The table lists the minimum direct gap and effective electron mass of 7 crystals of space group Pm, calculated with PBE in CP2K. Structural relaxation had been done earlier with r2SCAN, and those structures were used as input. Mean atomic masses were taken from the formulas and did not come from the calculations.

```
crystal,mean atomic mass (u),minimum direct gap (eV),electron mass (mₑ)
YScInN3,48.5,1.291,0.5
Ta2NbVO10,47.6,1.544,1.7
YScAlN3,33.8,0.593,0.3
YScGaN3,40.9,1.047,0.4
TaNb2AsO10,43.0,1.995,1.0
TaNb2VO10,41.3,2.023,1.7
YScBN3,31.1,1.010,0.7
```

As a tendency, the minimum direct gap was larger for crystals with a larger effective electron mass. One exception was Ta2NbVO10: its effective electron mass was larger than that of TaNb2AsO10 (1.7 mₑ against 1.0 mₑ), yet its minimum direct gap was smaller (1.544 eV against 1.995 eV). Of the entries, 3 contain niobium. Their mean minimum direct gap was 1.854 eV, compared with 0.985 eV for the others. The calculated minimum direct gap was largest for TaNb2VO10 (2.023 eV) and smallest for YScAlN3 (0.593 eV).